With r2SCAN+D3(BJ) in the unnamed code, we calculate the mean nearest-neighbour distance and energy above the bulk of 11 sheets that contain selenium and list them below.

```
crystal,form,mean nearest-neighbour distance (Å),energy above the bulk (J/m²)
Bi2TeSe2,single layer,2.9379,0.32
SiSeS,5 layers,2.3676,0.35
Mo3TeSeS4,single layer,2.4454,0.44
Zr3TiSe8,2 layers,2.5609,0.35
ScSbTe2Se,3 layers,2.8501,0.43
Ga2TeSe,3 layers,2.4961,0.27
AsSe2,2 layers,2.3736,0.33
As2Se3,3 layers,2.4019,0.36
V2Se,2 layers,2.5373,0.77
Sn2SeS3,single layer,2.5956,0.29
ZrTaSn2Se8,single layer,2.6460,0.32
```

Of all entries, Bi2TeSe2 shows the largest mean nearest-neighbour distance (2.9379 Å), while SiSeS shows the smallest mean nearest-neighbour distance (2.3676 Å). Here the energy above the bulk gives no clear guide to the mean nearest-neighbour distance.